The table lists density of states near the Fermi level and formation energy for 12 crystals that contain copper, calculated at the LDA level with the unnamed code. The mean atomic mass is not a calculated result but follows from the formula.

| crystal | mean atomic mass (u) | DOS within 0.2 eV of the Fermi level (states/eV per atom) | formation energy (eV/atom) |
|---|---|---|---|
| CuSnO2 (P4mm) | 53.56 | 0.37 | -1.01 |
| NiCu2Hg (P4/mmm) | 96.59 | 0.29 | 0.06 |
| Al2CoCu (P4/mmm) | 44.11 | 0.47 | -0.46 |
| In2Cu3Au3 (Amm2) | 126.40 | 0.33 | -0.05 |
| Zn3CuO4 (C2/m) | 40.46 | 0.17 | -1.30 |
| AlCu (C2/m) | 45.26 | 0.20 | -0.25 |
| Cu4Pt (R-3m) | 89.85 | 0.32 | -0.03 |
| TiTlCuN2 (P-4m2) | 68.76 | 0.21 | -0.45 |
| NiCu3 (R-3m) | 62.33 | 0.50 | 0.00 |
| Ti2CoCu (P2_1/m) | 54.55 | 1.01 | -0.19 |
| TlCuSnN2 (P-4m2) | 82.93 | 0.21 | 0.58 |
| Cu2AgSn (P2_1/m) | 88.42 | 0.26 | 0.03 |

Across the table, the density of states near the Fermi level gives little indication of the mean atomic mass. Among these crystals, Ti2CoCu shows the highest density of states near the Fermi level and Zn3CuO4 the lowest, with 1.01 states/eV per atom and 0.17 states/eV per atom.